### Values of volume per atom, longitudinal speed of sound and band gap in crystals of three elements

The table lists the volume per atom, longitudinal speed of sound and band gap of 11 crystals of three elements. All values come from calculations with revPBE+D3(BJ) in SIESTA.

| crystal | volume per atom (Å³) | longitudinal speed of sound (km/s) | band gap (eV) |
|---|---|---|---|
| ZnSnN2 (P3m1) | 13.84 | 5.50 | 0.00 |
| In4SbP3 (P-43m) | 27.74 | 4.32 | 0.18 |
| In2AsP (P-4m2) | 27.05 | 4.39 | 0.33 |
| In4AsP3 (P-43m) | 26.31 | 4.54 | 0.60 |
| ZnSiN2 (R3m) | 10.42 | 8.05 | 0.84 |
| ZnSiN2 (P3m1) | 10.38 | 7.78 | 0.93 |
| Cd3Se2S (I-4m2) | 27.58 | 3.62 | 0.97 |
| Zn3Se2S (I-4m2) | 21.94 | 4.54 | 1.79 |
| Mg3Se2S (I-4m2) | 24.86 | 4.89 | 3.04 |
| Rb2ICl (P4/mmm) | 36.64 | 2.70 | 3.70 |
| H4NF (P6_3mc) | 10.21 | 6.26 | 6.49 |

The table places ZnSiN2 (R3m) at the top in longitudinal speed of sound with 8.05 km/s and Rb2ICl at the bottom with 2.70 km/s. In most pairs of crystals, the one with the higher longitudinal speed of sound has the smaller volume per atom. Compared with H4NF, ZnSiN2 (R3m) has a higher longitudinal speed of sound (8.05 km/s against 6.26 km/s) and still a volume per atom that is larger (10.42 Å³ against 10.21 Å³). The mean longitudinal speed of sound is 6.90 km/s for the 4 crystals that contain nitrogen and 4.14 km/s for all other entries. As a rule, revPBE+D3(BJ) yields band gaps that are smaller than measured.